The table below lists the band gap, electron affinity and mean nearest-neighbour distance of 6 films with (11-20) faces, all calculated with vdW-DF-C09 in SIESTA 5.4.2.

```
crystal              crystal structure                     film  band gap (eV)  electron affinity (eV)  mean nearest-neighbour distance (Å)
Tl2BrCl(11-20)                    R-3m                    4.5 Å          3.749                     2.0                                 2.99
AlN(11-20)                    wurtzite                    9.4 Å          2.952                     3.0                                 1.86
YTlS2(11-20)                      R-3m                    7.9 Å          1.805                     2.8                                 2.73
Li5Ga5Te8S2(11-20)                   –   11 Å, S at the surface          0.769                     4.3                                 2.48
Li5Ga5Te8Se2(11-20)                  –  11 Å, Se at the surface          0.715                     4.4                                 2.54
LiGaTe2(11-20)                       –  11 Å, Te at the surface          0.638                     4.4                                 2.60
```

Of all the crystals in the table, Tl2BrCl(11-20) has the largest band gap (3.749 eV) and LiGaTe2(11-20) the smallest (0.638 eV). In general, the electron affinity goes down as the band gap goes up, although not in every case. One case that goes against this is AlN(11-20) compared with YTlS2(11-20). With a band gap of 2.952 eV against 1.805 eV, AlN(11-20) has the larger band gap, but its electron affinity of 3.0 eV is larger than the 2.8 eV of YTlS2(11-20). For the 3 crystals in the table that contain tellurium, the mean band gap comes to 0.707 eV. For all the others it is 2.835 eV.